### Calculated volume per atom and density for crystals of four elements

For 6 crystals of four elements, volume per atom and density were calculated with r2SCAN, using GPAW. The table gives the results. No calculation went into the mean atomic mass. It is taken from the formula.

| crystal | structure | volume per atom (Å³) | mean atomic mass (u) | density (g/cm³) |
|---|---|---|---|---|
| VWCN | P2/m | 9.468 | 65.2 | 11.44 |
| Sr2RuSnO6 | I4/m | 12.783 | 49.1 | 6.38 |
| B6Sb2P3N | P3m1 | 12.864 | 34.6 | 4.47 |
| GaCuHg2S4 | Aem2 | 22.216 | 82.8 | 6.19 |
| La2MnAlSe6 | Fm-3m | 23.924 | 83.4 | 5.79 |
| CaCu2GeTe4 | I-42m | 30.247 | 93.8 | 5.15 |

Of all entries, CaCu2GeTe4 shows the largest volume per atom (30.247 Å³) and VWCN the smallest (9.468 Å³). Mostly, the mean atomic mass is higher in crystals whose volume per atom is larger. B6Sb2P3N and VWCN go against this. B6Sb2P3N has the larger volume per atom (12.864 Å³ against 9.468 Å³), yet its mean atomic mass is lower: 34.6 u against 65.2 u.